### Tellurium vacancies in crystals that contain tellurium: defect formation energy and gap between filled and empty levels

Using PBEsol as implemented in GPAW 26.7.0, the defect formation energy and gap between filled and empty levels of 12 tellurium vacancies in crystals that contain tellurium were calculated. The results are shown below.

\begin{tabular}{lrrrr}
\hline
crystal & crystal structure & defect & defect formation energy (eV) & gap between filled and empty levels (eV) \\
\hline
InBi2SbTe6 & – & Te vacancy (site 4 of 6), sheet, cell of 19 atoms & 1.75 & 0.000 \\
Ge2TeS & Cm & Te vacancy, −2\% biaxial strain in the (100) plane, cell of 35 atoms & 2.15 & 0.000 \\
Zn3Hg3Te5Se & P3m1 & Te vacancy (site 4 of 5), cell of 35 atoms & 1.65 & 0.000 \\
Te & P3\_121 & Te vacancy, cell of 26 atoms & 0.99 & 0.000 \\
GeBiSbTe4 & – & Te vacancy (next to 3 Ge), sheet, cell of 27 atoms & 1.81 & 0.031 \\
SnBiSbTe4 & – & Te vacancy (next to 3 Sb and 3 Sn), sheet, cell of 27 atoms & 1.97 & 0.142 \\
BiSbTe3 & – & Te vacancy (next to 1 Bi and 2 Sb), sheet, cell of 19 atoms & 1.32 & 0.306 \\
MnCd4Te5 & I-4 & Te vacancy (next to 4 Cd), cell of 29 atoms & 2.64 & 0.771 \\
Zn2TeSe & Pm & Te vacancy (site 1 of 3), cell of 23 atoms & 3.20 & 0.844 \\
CaMg5Te6 & Cm & Te vacancy (site 2 of 6), cell of 23 atoms & 3.26 & 0.911 \\
WTeSe & – & Te vacancy, sheet, cell of 35 atoms & 2.17 & 1.079 \\
Zn5Te2S3 & C2 & Te vacancy, cell of 39 atoms & 2.97 & 1.734 \\
\hline
\end{tabular}

The Te vacancy in Ge2TeS and the Te vacancy in WTeSe have nearly the same defect formation energy, 2.15 eV and 2.17 eV, but clearly different gaps between filled and empty levels, 0.000 eV and 1.079 eV. As a rule, though with some exceptions, the crystals with the higher defect formation energies also have the larger gaps between filled and empty levels. The Te vacancy in Ge2TeS goes against this trend. Its defect formation energy is higher than that of the Te vacancy in BiSbTe3, 2.15 eV against 1.32 eV. Yet its gap between filled and empty levels is smaller, 0.000 eV against 0.306 eV. For the 4 crystals in the table that contain antimony, the mean gap between filled and empty levels comes to 0.120 eV. The remaining crystals have a mean of 0.667 eV. Each defect is taken as neutral, and its energy is computed for atoms exchanged with the pure elements.